Crystals that contain titanium compared by mean nearest-neighbour distance and Fermi velocity

The table below lists the mean nearest-neighbour distance and Fermi velocity of 10 crystals that contain titanium. I calculated all values with optB88-vdW in CP2K 2026.2.

```
crystal            mean nearest-neighbour distance (Å)  mean Fermi velocity (×10⁵ m/s)
ZrTiN2 (R-3m)                                   2.1919                           6.526
TiMoC2 (R-3m)                                   2.1653                           5.108
TiN (zinc blende)                               1.9904                           4.872
TiMo (R-3m)                                     2.6732                           4.103
TiMoGe2 (P-6m2)                                 2.6668                           3.422
Ti2SiGe (C2/m)                                  2.6168                           3.159
TiPd (R-3m)                                     2.7622                           3.116
TiPd (Pmma)                                     2.7362                           2.924
TiWC (R3m)                                      2.1113                           2.619
TiH2 (fluorite)                                 1.9173                           1.878
```

Of all the crystals in the table, TiPd (R-3m) has the largest mean nearest-neighbour distance, 2.7622 Å. The smallest mean nearest-neighbour distance, 1.9173 Å, belongs to TiH2. In this table I find no clear connection between the Fermi velocity and the mean nearest-neighbour distance.